# Crystals that contain oxygen: mean nearest-neighbour distance, density and formation energy

For 10 crystals that contain oxygen, the table gives the mean nearest-neighbour distance, density and formation energy. These are calculated values, obtained with SevenNet-l3i5+D3(BJ) in SevenNet 0.13.0. The mean atomic mass is fixed by the composition, so it is given here without any calculation.

```
crystal       structure  mean atomic mass (u)  mean nearest-neighbour distance (Å)  density (g/cm³)  formation energy (eV/atom)
As2Te2O             R3m                  84.2                               2.5670              6.8                      -0.052
LaLuO3             R-3c                  72.4                               2.2123              8.3                      -3.627
Sr2ZrSnO6          I4/m                  48.1                               2.1841              5.8                      -2.850
GaInO3              R-3                  46.5                               1.9980              6.8                      -1.757
SrZrO3              R3m                  45.4                               2.1843              5.2                      -3.274
MgSnO2           P4/nmm                  43.8                               2.0563              4.9                      -1.846
ZrHfTi2O8           P-1                  41.1                               1.9833              5.9                      -3.238
Si2GeO6            C222                  25.0                               1.6322              2.8                      -2.391
YSc2AlSi4O14         C2                  24.6                               1.7123              3.6                      -3.135
CaMg4O5            Immm                  21.7                               2.1120              3.5                      -2.821
```

If we compare two crystals, the one with the higher mean atomic mass will in most cases also have the larger mean nearest-neighbour distance. ZrHfTi2O8 and CaMg4O5 go against this. Although ZrHfTi2O8 has the higher mean atomic mass of the two (41.1 u and 21.7 u), its mean nearest-neighbour distance of 1.9833 Å is smaller than the 2.1120 Å of CaMg4O5.